This table gives calculated density and volume per atom for 10 crystals with the wurtzite structure. The method is PBE, and the calculations were done in VASP 6.6.1. The mean atomic mass is taken from the formula of each crystal. It is not a result of the calculations.

```
crystal  density (g/cm³)  volume per atom (Å³)  mean atomic mass (u)
TaN                 12.3                  13.2                 97.48
HfN                 10.8                  14.8                 96.25
TaAs                10.3                  20.6                127.94
PbB                  8.6                  20.9                109.00
NbTe                 5.9                  31.1                110.25
FeO                  5.0                  11.9                 35.92
SnCl                 4.7                  27.1                 77.08
GaP                  4.0                  20.9                 50.35
SbI                  3.4                  60.6                124.33
NaI                  2.7                  45.9                 74.95
```

Where the volume per atom is larger, the density is mostly lower. Not every crystal fits. TaAs has the larger volume per atom (20.6 Å³, against 11.9 Å³ for FeO) but the higher density (10.3 g/cm³, against 5.0 g/cm³). Although the atoms of TaAs take up more room than those of FeO, TaAs is denser. This is because its mean atomic mass, 127.94 u, is higher than that of FeO, 35.92 u. The volume per atom alone does not settle the density. TaAs and GaP are close in volume per atom (20.6 Å³, 20.9 Å³) yet differ clearly in density (10.3 g/cm³, 4.0 g/cm³).